**Entropy at 298 K, lattice parameter a and density across crystals of the Cu3Au type that contain iridium**

Listed are 7 crystals of the Cu3Au type that contain iridium with their entropy at 298 K, lattice parameter a and density, as calculated with PBEsol in Quantum ESPRESSO.

```
crystal  entropy at 298 K (J/(K·mol of atoms))  a (Å)  density (g/cm³)
Pt3Ir                                       39   3.89             21.9
PtIr3                                       37   3.85             22.5
TaIr3                                       34   3.88             21.5
ZrIr3                                       34   3.93             18.2
HfIr3                                       36   3.92             20.8
TiIr3                                       33   3.83             18.4
NbIr3                                       33   3.88             19.0
```

In most cases, the density increases as the entropy at 298 K does. The trend does not hold for ZrIr3 and NbIr3. With 34 J/(K·mol of atoms) against 33 J/(K·mol of atoms), the entropy at 298 K of ZrIr3 is higher, while its density, 18.2 g/cm³ against 19.0 g/cm³, is lower.